### Computed maximum gap near the Fermi level and substitution energy for point defects in crystals that contain aluminium

Calculations with LDA, carried out in SIESTA, provide the maximum gap near the Fermi level and substitution energy of the 6 point defects in crystals that contain aluminium listed in the table below.

| crystal | crystal structure | defect | max. gap near the Fermi level (eV) | substitution energy (eV) |
|---|---|---|---|---|
| YScAl2N4 | P2/m | Si-doped, cell of 32 atoms | 0.4 | 1.9 |
| AlIn5P6 | Pm | Hg-doped, cell of 24 atoms | 0.8 | 1.1 |
| GaAlAs2 | Cm | Hg-doped, cell of 24 atoms | 0.9 | 1.4 |
| AlIn3P4 | R3m | Zn-doped, cell of 32 atoms | 1.1 | 1.4 |
| Ba2AlSbO6 | Fm-3m | Zn-doped, cell of 40 atoms | 1.3 | 5.4 |
| LiAlO2 | R-3m | Na-doped, cell of 64 atoms | 6.6 | 1.1 |

Among these crystals, the maximum gap near the Fermi level is largest for Na-doped LiAlO2 (6.6 eV) and smallest for Si-doped YScAl2N4 (0.4 eV). There is no evident relation in this table between the substitution energy of a crystal and its maximum gap near the Fermi level.

The defect energies refer to neutral defects, with atoms exchanged with the pure elements.